### Crystals of two elements, calculated density of states near the Fermi level and Fermi velocity

For 10 crystals of two elements, density of states near the Fermi level and Fermi velocity were calculated with LDA using ABINIT. The results are tabulated below. The underlying structures come from a prior relaxation with PBEsol.

```
crystal            DOS within 0.2 eV of the Fermi level (states/eV per atom)  mean Fermi velocity (×10⁵ m/s)
SnP (rock salt)                                                          0.3                          14.423
Si2Sn (P6/mmm)                                                           0.6                          10.927
TlBi (CsCl type)                                                         0.6                          10.769
SiC (WC type)                                                            0.3                          10.659
TaAs2 (I4/mmm)                                                           0.4                           9.046
YIn3 (Cu3Au type)                                                        0.4                           7.444
HfN (zinc blende)                                                        0.3                           7.387
ReW3 (Immm)                                                              0.7                           6.256
SnS (P4_2/mmc)                                                           0.5                           5.089
HfC (NiAs type)                                                          0.2                           4.801
```

Across these crystals, the density of states near the Fermi level gives no clear indication of the Fermi velocity. Of the crystals listed, ReW3 has the highest density of states near the Fermi level (0.7 states/eV per atom) and HfC the lowest density of states near the Fermi level (0.2 states/eV per atom).